For 9 crystals of space group R3m, mean nearest-neighbour distance, effective hole mass and formation energy were calculated with WC in SIESTA and are tabulated below.

| crystal | mean nearest-neighbour distance (Å) | hole mass (mₑ) | formation energy (eV/atom) |
|---|---|---|---|
| SrCaPt3O8 | 2.078 | 2.466 | -1.518 |
| ZrTiPb2O6 | 2.086 | 0.543 | -2.553 |
| ScInN2 | 2.109 | 0.901 | -1.043 |
| Mg2ZnGeO4 | 2.157 | 2.362 | -1.982 |
| HfPbO2F2 | 2.168 | 3.089 | -2.933 |
| Al2AsP | 2.405 | 0.270 | -0.529 |
| Al5Sb2P3 | 2.439 | 0.249 | -0.337 |
| Al2SbAs | 2.527 | 0.194 | -0.279 |
| MgPbS2 | 2.567 | 0.742 | -0.848 |

Broadly, a crystal with a larger effective hole mass has a lower formation energy. One case against the tendency is SrCaPt3O8 versus ZrTiPb2O6: effective hole mass 2.466 mₑ against 0.543 mₑ, but formation energy -1.518 eV/atom against -2.553 eV/atom, so the formation energy of SrCaPt3O8 is higher.

The 4 crystals that contain oxygen have a mean formation energy of -2.247 eV/atom, the others one of -0.607 eV/atom. The formation energy spans from -2.933 eV/atom for HfPbO2F2 to -0.279 eV/atom for Al2SbAs.